# Volume per atom, minimum optical phonon frequency, density and maximum zone-centre phonon frequency without LO shift in a set of crystals of space group Immm that contain sulfur

For 12 crystals of space group Immm that contain sulfur, the volume per atom, minimum optical phonon frequency, density and maximum zone-centre phonon frequency without LO shift were calculated with MACE-MPA-0 using MACE, and the results are given below.

| crystal | volume per atom (Å³) | min. optical phonon at Γ (cm⁻¹) | density (g/cm³) | max. phonon at Γ, no LO shift (cm⁻¹) |
|---|---|---|---|---|
| ZrTiGe2S8 | 20.583 | −39.5 | 3.636 | 360 |
| ZrSiGe2S8 | 20.686 | −217.7 | 3.486 | 370 |
| Ge5SeS4 | 20.785 | −93.6 | 4.557 | 237 |
| ZrNbGe2S8 | 21.089 | −89.5 | 3.844 | 341 |
| Cd5SeS4 | 21.434 | 33.2 | 5.960 | 234 |
| Ge2PbS3 | 22.587 | −111.2 | 5.497 | 209 |
| SiSn3S8 | 22.602 | −238.7 | 3.923 | 341 |
| CaS2 | 23.728 | 131.9 | 2.431 | 445 |
| HgPb2S3 | 25.188 | −72.4 | 7.814 | 215 |
| TaNbS5 | 25.218 | −138.8 | 4.084 | 413 |
| Sn5SeS4 | 25.686 | −80.2 | 5.177 | 233 |
| MgPb2Se2S | 26.416 | −149.4 | 6.587 | 217 |

Among these crystals, the density is highest for HgPb2S3 (7.814 g/cm³) and lowest for CaS2 (2.431 g/cm³). Crystals with a higher density mostly have a lower maximum zone-centre phonon frequency without LO shift. An exception is TaNbS5, whose density of 4.084 g/cm³ is higher than that of ZrTiGe2S8 (3.636 g/cm³), while its maximum zone-centre phonon frequency without LO shift, 413 cm⁻¹, is higher than that of ZrTiGe2S8, 360 cm⁻¹. Grouping the crystals shows that the 3 which contain lead reach a mean density of 6.633 g/cm³, against 4.122 g/cm³ for the others. The phonon frequencies are listed in the table, where imaginary frequencies are written as negative numbers. Any such value means the structure is not stable in this form.